The workflow computed minimum direct gap and effective hole mass for 6 crystals of two elements. It used WC as the method and FLEUR MaX-R8.1 as the program. The results are collected in the following table. PBE was used for an earlier relaxation of the crystal structures. The column for mean atomic mass does not come from the calculations. It is derived from the formula of each crystal.

```
crystal,minimum direct gap (eV),mean atomic mass (u),hole mass (mₑ)
GaP (zinc blende),1.47,50,0.19
Na2S (P6_3/mmc),1.64,26,0.55
ZnO (rock salt),1.94,41,0.73
AgBr (rock salt),2.26,94,0.56
CaH2 (Pnma),3.61,14,1.79
MgO (rock salt),4.42,20,0.84
```

Crystals with a larger minimum direct gap mostly have a larger effective hole mass as well. The tendency does not hold for every pair. For AgBr, the minimum direct gap is larger than for ZnO (2.26 eV and 1.94 eV), but the effective hole mass is smaller (0.56 mₑ and 0.73 mₑ). The minimum direct gap is largest for MgO (4.42 eV) and smallest for GaP (1.47 eV).